Quantum ESPRESSO calculations with PBE+D2 give the minimum direct gap, maximum zone-centre phonon frequency without LO shift, minimum optical phonon frequency and mean nearest-neighbour distance listed here for 8 crystals of two elements.

| crystal | minimum direct gap (eV) | max. phonon at Γ, no LO shift (cm⁻¹) | min. optical phonon at Γ (cm⁻¹) | mean nearest-neighbour distance (Å) |
|---|---|---|---|---|
| AlN (wurtzite) | 4.1 | 721.7 | 226.45 | 1.898 |
| Li2Te (antifluorite) | 3.3 | 363.6 | 339.40 | 2.788 |
| Li2Se (antifluorite) | 3.4 | 371.1 | 329.69 | 2.594 |
| GaP (wurtzite) | 1.4 | 378.4 | 70.33 | 2.343 |
| MgCl2 (R-3m) | 5.6 | 340.7 | 150.58 | 2.513 |
| Si5Ge3 (P-43m) | 0.5 | 479.2 | 92.97 | 2.361 |
| Rb2Te (antifluorite) | 2.2 | 106.4 | 80.77 | 3.656 |
| Rb2S (antifluorite) | 2.5 | 170.2 | 87.82 | 3.329 |

Of all crystals here, Rb2Te has the largest mean nearest-neighbour distance and AlN the smallest. The maximum zone-centre phonon frequency without LO shift and the mean nearest-neighbour distance tend to move in opposite directions: a higher maximum zone-centre phonon frequency without LO shift mostly comes with a smaller mean nearest-neighbour distance. Li2Te does not fit this trend. Its maximum zone-centre phonon frequency without LO shift is higher than that of MgCl2 (363.6 cm⁻¹ against 340.7 cm⁻¹), yet its mean nearest-neighbour distance is larger (2.788 Å against 2.513 Å).